### Computed minimum optical phonon frequency, elastic constant C44 and maximum zone-centre phonon frequency without LO shift of crystals of three elements

The table below lists the minimum optical phonon frequency, elastic constant C44 and maximum zone-centre phonon frequency without LO shift of 8 crystals of three elements. All values were calculated with MACE-MPA-0+D3(BJ) in MACE 0.3.16.

```
crystal           min. optical phonon at Γ (cm⁻¹)  C44 (GPa)  max. phonon at Γ, no LO shift (cm⁻¹)
Cs2RbI3 (I4/mmm)                               14        2.1                                 78.41
Zr2SeS3 (P3m1)                                 20        4.5                                319.66
LuTaO4 (I-4m2)                                 68       30.5                                678.82
Al3GaSe6 (R3)                                  72       23.8                                312.94
AlGaS3 (R32)                                   85       28.4                                378.14
SnSb2O6 (R3)                                   89       22.5                                684.96
Al4GaAs5 (I-4)                                103       49.3                                342.87
LiCoO2 (R-3m)                                 200       44.5                                557.62
```

Broadly, the elastic constant C44 follows the minimum optical phonon frequency: a higher minimum optical phonon frequency mostly goes with a higher elastic constant C44. SnSb2O6 and LuTaO4 show an exception. The minimum optical phonon frequency is higher for SnSb2O6 (89 cm⁻¹, against 68 cm⁻¹ for LuTaO4), yet the elastic constant C44 of SnSb2O6 is lower: 22.5 GPa against 30.5 GPa.